## A comparison of transverse speed of sound, formation energy and Young's modulus in crystals that contain lead

The table gives calculated values of the transverse speed of sound, formation energy and Young's modulus for 7 crystals that contain lead. The calculations were done in SIESTA 5.4.2 with WC.

```
crystal           transverse speed of sound (km/s)  formation energy (eV/atom)  Young's modulus (GPa)
Cd3PbTe4 (P-43m)                               0.7                       -0.18                      9
In3Pb (Cmmm)                                   0.7                        0.00                     11
Hg3PbTe4 (P-43m)                               1.0                       -0.11                     23
LaSnPb2 (P4/mmm)                               1.6                       -0.52                     65
PbTe (rock salt)                               1.8                       -0.40                     67
SnPb3Te4 (Pm-3m)                               1.9                       -0.37                     72
LaSn2Pb (P4/mmm)                               1.8                       -0.58                     72
```

A mean Young's modulus of 70 GPa is found for the 3 crystals that contain tin, while the other crystals have a mean of 28 GPa. The transverse speed of sound and the Young's modulus seem to follow each other: in most cases, a crystal with a higher transverse speed of sound also has a higher Young's modulus.